For 7 crystals that contain sulfur, the effective hole mass and effective electron mass were calculated in GPAW at the PBEsol+D3(BJ) level and are listed in the table. The crystal structures were relaxed beforehand with PBE. The column for mean atomic mass is taken from the formula of each crystal rather than calculated.

| crystal | mean atomic mass (u) | hole mass (mₑ) | electron mass (mₑ) |
|---|---|---|---|
| Na2ZnS2 (Ibam) | 35.10 | 0.7 | 0.240 |
| Na4SnS4 (P-42_1c) | 37.66 | 1.0 | 0.307 |
| MgZn2CdS4 (P3m1) | 49.46 | 0.5 | 0.164 |
| Zn5CdSe2S4 (P3m1) | 60.46 | 0.3 | 0.121 |
| Ga4Ag4TeSeS6 (P1) | 69.33 | 0.3 | 0.096 |
| Cd2SeS (P3m1) | 83.96 | 0.2 | 0.073 |
| Cd8TeSe3S4 (P3m1) | 87.00 | 0.2 | 0.065 |

Na4SnS4 has the largest effective electron mass, at 0.307 mₑ. Cd8TeSe3S4 has the smallest, at 0.065 mₑ. Crystals with a larger effective hole mass mostly have a larger effective electron mass as well. Crystals that contain selenium (4 of them) average 0.089 mₑ in effective electron mass, compared with 0.237 mₑ for the remaining entries.